### Computed work function, surface energy and mean nearest-neighbour distance, films that contain copper

This table holds work function, surface energy and mean nearest-neighbour distance of 16 films that contain copper, all worked out by calculation in VASP with LDA.

| crystal | crystal structure | film | work function (eV) | surface energy (J/m²) | mean nearest-neighbour distance (Å) |
|---|---|---|---|---|---|
| Cu2IN(100) | I-4m2 | 7.1 Å | 5.446 | 0.471 | 1.985 |
| CuO(101) | P4_2/mmc | 7.5 Å | 5.675 | 0.924 | 1.836 |
| In2CuIrSn2(11-20) | R-3m | 9.0 Å | 4.586 | 0.953 | 2.658 |
| CuPtSn2(10-10) | P-3m1 | 3.5 Å | 4.572 | 1.039 | 2.579 |
| Ca2CuCl2O2(100) | I4/mmm | 5.7 Å | 4.880 | 1.088 | 2.261 |
| CuAsN2(110) | I-42d | 6.4 Å | 5.396 | 1.122 | 1.820 |
| Cu3Sn(100) | Pmmn | 4.2 Å | 4.804 | 1.205 | 2.549 |
| Al2CuAg(110) | P4mm | 4.0 Å | 4.585 | 1.293 | 2.567 |
| Al2Cu(100) | I4/mcm | 5.9 Å | 4.710 | 1.529 | 2.461 |
| ZnCu(11-20) | R-3m | 5.2 Å | 4.615 | 1.576 | 2.440 |
| Al4CuRh(100) | I422 | 8.9 Å | 4.434 | 1.772 | 2.453 |
| ZnCu3(11-20) | R-3m | 5.1 Å | 4.623 | 1.803 | 2.417 |
| Al2CoCu(110) | P4/mmm | 8.0 Å | 4.930 | 1.867 | 2.408 |
| Al2CuRu(110) | P4/mmm | 6.4 Å | 4.972 | 1.930 | 2.528 |
| NiCu4(100) | C2/m | 3.6 Å | 5.201 | 2.173 | 2.401 |
| Ti3AlCu2(010) | Pmmn | 8.3 Å | 4.351 | 2.252 | 2.518 |

The smallest mean nearest-neighbour distance is that of CuAsN2(110), 1.820 Å. The largest is that of In2CuIrSn2(11-20), 2.658 Å. As a rule, though with exceptions, a crystal with a larger work function here has a smaller mean nearest-neighbour distance. Al2CuRu(110) goes against this. Its work function is larger than that of ZnCu3(11-20) (4.972 eV against 4.623 eV), yet its mean nearest-neighbour distance is larger (2.528 Å against 2.417 Å).